### Calculated values of defect formation energy and maximum gap near the Fermi level across gallium vacancies

This data set lists the defect formation energy and maximum gap near the Fermi level of 11 gallium vacancies, all calculated with PBEsol in Quantum ESPRESSO.

| crystal | crystal structure | defect | defect formation energy (eV) | max. gap near the Fermi level (eV) |
|---|---|---|---|---|
| Ga4GeO8 | C2/m | Ga vacancy (6-fold site), cell of 25 atoms | 9.998 | 2.22 |
| AlGaO3 | R3 | Ga vacancy (6-fold site), cell of 39 atoms | 9.647 | 3.84 |
| GaInO3 | R3c | Ga vacancy, cell of 39 atoms | 9.238 | 1.74 |
| ScGa2InO6 | R3 | Ga vacancy (site 2 of 2), cell of 39 atoms | 9.108 | 2.82 |
| AlGa2N3 | P3m1 | Ga vacancy (site 2 of 4), cell of 47 atoms | 7.517 | 0.95 |
| ScGaInN3 | Imm2 | Ga vacancy, −2.4% biaxial strain in the (001) plane, cell of 29 atoms | 7.432 | 0.97 |
| Ga3AsP2 | I-4m2 | Ga vacancy (next to 4 P), cell of 29 atoms | 4.200 | 1.04 |
| Ga3InP4 | R3m | Ga vacancy (site 3 of 3), cell of 31 atoms | 4.151 | 0.92 |
| Ga2AsP | Cmm2 | Ga vacancy (site 4 of 4), cell of 31 atoms | 3.669 | 0.83 |
| GaAs | wurtzite | Ga vacancy, cell of 35 atoms | 2.960 | 0.38 |
| Al2Ga2SbAs3 | R3m | Ga vacancy (next to 4 As), cell of 31 atoms | 2.772 | 0.34 |

Across the table, crystals with a larger maximum gap near the Fermi level tend to have a higher defect formation energy as well, although the trend is not strict. One departure from this trend is the Ga vacancy in Ga3AsP2: its maximum gap near the Fermi level of 1.04 eV is larger than that of the Ga vacancy in AlGa2N3 (0.95 eV), yet its defect formation energy, 4.200 eV, is lower than the 7.517 eV of the Ga vacancy in AlGa2N3.

Averaged over the 4 crystals that contain oxygen, the maximum gap near the Fermi level is 2.65 eV. For the remaining crystals the mean is 0.78 eV. Of all entries, the Ga vacancy in AlGaO3 has the largest maximum gap near the Fermi level, at 3.84 eV, while the Ga vacancy in Al2Ga2SbAs3 has the smallest maximum gap near the Fermi level, at 0.34 eV.

The energies listed for the defects assume that the defects are neutral and that atoms are exchanged with the pure elements.